# Crystals that contain silver, net spin moment per atom and volume per atom

Below are the net spin moment per atom and volume per atom of 9 crystals that contain silver. All values were calculated with AM05, using VASP.

| crystal | net moment per atom (μB) | volume per atom (Å³) |
|---|---|---|
| MnAg2N2 (P-3m1) | 0.5 | 11.5 |
| K2FeAgH6 (P4/mmm) | 0.2 | 11.8 |
| CoCu2Ag (Pmm2) | 0.4 | 12.5 |
| MnCoAgGe (F-43m) | 1.0 | 13.4 |
| MnFeAgGe (F-43m) | 1.3 | 13.6 |
| MnNiAgGe (F-43m) | 1.0 | 13.8 |
| MnAgPtGe (F-43m) | 1.0 | 15.2 |
| TiAg3 (P6_3/mmc) | 0.2 | 16.6 |
| CeAg2Ge2 (I4/mmm) | 0.2 | 19.5 |

Between the net spin moment per atom and the volume per atom there is no clear relation in this data.